## A look at lattice parameter a and density across crystals of space group P2/m that contain phosphorus

Below you'll find the lattice parameter a and density of 12 crystals of space group P2/m that contain phosphorus. Everything was calculated in UPET at the PET-OMAD-S level. The mean atomic mass is fixed by the formula alone and isn't an output of the calculations. One caveat: whether all of these crystals can be made is not something this kind of calculation shows, and some exist only on paper.

| crystal | a (Å) | mean atomic mass (u) | density (g/cm³) |
|---|---|---|---|
| V2PNO | 5.12 | 33 | 3.8 |
| Nb2PNO | 5.40 | 49 | 4.8 |
| Ga2AsP | 6.80 | 61 | 4.7 |
| Sc4Sb2AsP | 6.72 | 66 | 5.1 |
| Ti4Sb2AsP | 6.33 | 68 | 6.1 |
| InAgPBr | 6.86 | 83 | 6.4 |
| Y4Sb2AsP | 7.17 | 88 | 5.7 |
| TaAsP | 7.63 | 96 | 9.5 |
| SnPbPCl | 7.17 | 98 | 6.2 |
| Sn2Pb2P2BrCl | 7.18 | 104 | 6.4 |
| SnPbPBr | 7.21 | 109 | 6.6 |
| Lu4Sb2AsP | 6.87 | 131 | 9.0 |

There's a general trend here: the larger the lattice parameter a, the higher the mean atomic mass, more or less. One exception is TaAsP against Lu4Sb2AsP: TaAsP has the larger lattice parameter a (7.63 Å versus 6.87 Å), but its mean atomic mass is lower, 96 u versus 131 u. The largest lattice parameter a in the table belongs to TaAsP, at 7.63 Å, and the smallest to V2PNO, at 5.12 Å. If you only looked at lattice parameter a, you'd call InAgPBr (6.86 Å) and Lu4Sb2AsP (6.87 Å) alike. Their mean atomic mass of 83 u and 131 u says otherwise.